Calculated band gap and density of crystals of space group Pmc2_1

This table holds band gap and density for 11 crystals of space group Pmc2_1. The calculations used rev-vdW-DF2 as implemented in CP2K 2026.2.

```
crystal      band gap (eV)  density (g/cm³)
Pt2SiGe                0.0             12.6
VPt2Si3                0.0             10.0
Ni2SiGe                0.0              7.0
GeSnTe2                0.2              5.9
GeSnSe2                0.6              5.5
Mo2SeS3                0.8              5.4
TaNbCu2S6              0.3              5.0
GeSnS2                 1.0              4.5
Cs2Sn2Br5Cl            2.5              4.3
Li2TaNbS6              0.5              4.0
LiTeH                  1.9              3.3
```

Where the density is higher, the band gap is usually smaller. The trend fails for GeSnSe2 and TaNbCu2S6. GeSnSe2 has the higher density of the two, 5.5 g/cm³ against 5.0 g/cm³. Still, its band gap is larger, at 0.6 eV against 0.3 eV. Crystals that contain silicon (3 of them) average 0.0 eV in band gap, the rest 1.0 eV. Replacing one element by the next in its group lowers the band gap each time (GeSnS2 1.0 eV, GeSnSe2 0.6 eV, GeSnTe2 0.2 eV).